Table of surface energy and density of states near the Fermi level for films that contain rhodium

We ran PBE calculations in SIESTA on 7 films that contain rhodium, and the table shows the resulting surface energy and density of states near the Fermi level.

| crystal | crystal structure | film | surface energy (J/m²) | DOS within 0.2 eV of the Fermi level (states/eV per atom) |
|---|---|---|---|---|
| PtRhO4(010) | Cmmm | 9.7 Å | 0.965 | 0.629 |
| RhGe(001) | Pnma | 9.7 Å | 1.585 | 0.545 |
| Al5Cu3Rh2(010) | Cm | 8.2 Å | 1.651 | 0.393 |
| RhO2(001) | rutile | 4.6 Å | 2.168 | 1.060 |
| Rh3Mo(0001) | P6_3/mmc | 8.7 Å | 2.495 | 1.316 |
| Rh3W(0001) | P6_3/mmc | 10.8 Å | 2.560 | 1.105 |
| RhRu(11-20) | R-3m | 5.4 Å | 2.780 | 1.615 |

On the whole, the surface energy follows the density of states near the Fermi level: where the density of states near the Fermi level is higher, the surface energy tends to be higher too. The tendency does not hold for PtRhO4(010) and Al5Cu3Rh2(010). Although the density of states near the Fermi level of PtRhO4(010) is higher (0.629 states/eV per atom against 0.393 states/eV per atom), its surface energy is lower than that of Al5Cu3Rh2(010) (0.965 J/m² against 1.651 J/m²). Of all the crystals in the table, RhRu(11-20) has the highest density of states near the Fermi level at 1.615 states/eV per atom, while Al5Cu3Rh2(010) has the lowest at 0.393 states/eV per atom.